Calculated minimum direct gap and ionisation energy of films with (100) faces

The table lists the minimum direct gap and ionisation energy of 10 films with (100) faces. All values were calculated with PBE0@PBE in GPAW 26.7.0. The crystal structures were relaxed beforehand with PBE.

```
crystal        crystal structure   film  minimum direct gap (eV)  ionisation energy (eV)
Ga3As2P(100)                Imm2  6.0 Å                    2.217                     5.9
AlB2N3(100)                I-4m2  8.2 Å                    3.649                     6.9
In2SeS(100)               Pmn2_1  4.1 Å                    2.573                     6.4
AlGaO3(100)                 C2/m  5.9 Å                    5.458                     8.6
AlGa4P5(100)                Imm2  5.8 Å                    2.075                     6.3
ZrO2(100)               P4_2/nmc  3.6 Å                    6.288                     7.8
AlPO4(100)                   I-4  7.6 Å                    6.253                    10.2
SiGeO4(100)                 Cmmm  9.2 Å                    4.851                     9.6
Cd3TeSeS(100)               Imm2  4.4 Å                    3.080                     6.3
SrCaH4(100)               Pmn2_1  9.3 Å                    4.821                     5.4
```

The range of the minimum direct gap runs from 2.075 eV for AlGa4P5(100) to 6.288 eV for ZrO2(100). Crystals with a higher ionisation energy mostly have a larger minimum direct gap as well. This is a tendency, not a strict rule. One exception is In2SeS(100) against SrCaH4(100). In2SeS(100) has the higher ionisation energy (6.4 eV against 5.4 eV). Yet its minimum direct gap is smaller: 2.573 eV against 4.821 eV. SiGeO4(100) and ZrO2(100) give another counterexample. Here SiGeO4(100) has a higher ionisation energy than ZrO2(100), at 9.6 eV versus 7.8 eV. But the minimum direct gap of SiGeO4(100) is smaller, at 4.851 eV versus 6.288 eV. The 4 crystals that contain oxygen have a mean minimum direct gap of 5.713 eV. The others have a mean of 3.069 eV.